We start with 11 crystals of space group Cmmm. Their product of resistivity and mean free path and volume per atom were calculated with PBEsol in the unnamed plane-wave code, and the table shows the results.

```
crystal    resistivity × mean free path (×10⁻¹⁶ Ω m²)  volume per atom (Å³)
Nb3Cu                                            7.97                16.058
TaNbMo4                                          8.67                16.005
TaMo3                                            8.38                15.837
CuAu3                                            8.78                15.805
Nb2CuRu                                          7.15                15.012
AlMo                                             7.40                14.931
Al3Cu                                            6.72                14.702
Pt3Rh                                            3.64                14.655
NbWSi2Ge2                                       17.61                14.627
HfW2N                                            9.84                14.353
CuPt3                                            5.90                14.226
```

The product of resistivity and mean free path is largest for NbWSi2Ge2 (17.61 ×10⁻¹⁶ Ω m²) and smallest for Pt3Rh (3.64 ×10⁻¹⁶ Ω m²). We looked for a connection between volume per atom and product of resistivity and mean free path in these data but found none that is clear.